The volume per atom and density of 12 crystals of space group Pmma were computed at the LDA level with SIESTA 5.4.2. The table below gives the results. Mean atomic masses were taken from the chemical formulas, not from the calculations.

```
crystal    mean atomic mass (u)  volume per atom (Å³)  density (g/cm³)
GeSn                      95.67                 28.40             5.59
CaSnO2                    47.70                 14.67             5.40
TiSiO4                    23.32                 20.15             1.92
WGeO5                     48.07                 10.70             7.46
SiGeO4                    27.45                 18.79             2.43
ZrSiO4                    30.55                 22.77             2.23
NbIr                     142.56                 15.38            15.40
SiSn                      73.40                 26.41             4.61
KNaLi2Te2                 55.19                 25.64             3.57
HfSiO4                    45.10                 22.37             3.35
CaPbO2                    69.82                 15.31             7.57
SnSiO4                    35.13                 22.23             2.62
```

The density was highest for NbIr, with 15.40 g/cm³, and lowest for TiSiO4, with 1.92 g/cm³. Crystals with a higher mean atomic mass mostly had a higher density as well. Against this, SiSn had a higher mean atomic mass than WGeO5 (73.40 u and 48.07 u), while its density was lower (4.61 g/cm³ and 7.46 g/cm³). Although its atoms were heavier on average, SiSn had the lower density of the two. This followed from its larger volume per atom (26.41 Å³ for SiSn, 10.70 Å³ for WGeO5), since density is mean atomic mass over volume per atom. Averaged over the 6 crystals that contain silicon, the density was 2.86 g/cm³, against 7.50 g/cm³ for the rest. The series TiSiO4 1.92 g/cm³, ZrSiO4 2.23 g/cm³, HfSiO4 3.35 g/cm³ differed in one element only, taken down a group, and the density grew at each step.